Below are calculated density, volume per atom and formation energy for 8 crystals that contain oxygen. Method: MACE-MPA-0, program: MACE. The mean atomic mass column isn't a calculated result. It follows directly from the formula.

```
crystal	structure	density (g/cm³)	mean atomic mass (u)	volume per atom (Å³)	formation energy (eV/atom)
SrCu2Pb3O6	C2	8.4	77.7	15.4	-1.2682
Ba2BiSbO6	R-3	7.1	70.1	16.3	-2.1965
Hf2SnPb3O9	P4/mmm	9.7	82.8	14.2	-2.3070
Li2LaNdO4	I-4m2	4.8	45.1	15.5	-2.8476
Zr2TiGeO8	C2/m	5.1	35.9	11.7	-2.9247
Ba4ScTa2SbO12	P4/mmm	7.0	63.5	15.0	-2.9391
Ca2ScNbO6	P4/mmm	3.9	31.4	13.3	-3.0804
YPO4	I4_1/amd	4.1	30.6	12.4	-3.2024
```

There is a rough trend. A larger volume per atom usually comes with a higher formation energy. Compare Ca2ScNbO6 and Zr2TiGeO8: Ca2ScNbO6 has a volume per atom of 13.3 Å³ and Zr2TiGeO8 one of 11.7 Å³, so Ca2ScNbO6 has the larger volume per atom. Its formation energy is lower, though: -3.0804 eV/atom for Ca2ScNbO6, -2.9247 eV/atom for Zr2TiGeO8. SrCu2Pb3O6 and Li2LaNdO4 are close in volume per atom, 15.4 Å³ against 15.5 Å³. In formation energy they sit well apart, -1.2682 eV/atom against -2.8476 eV/atom.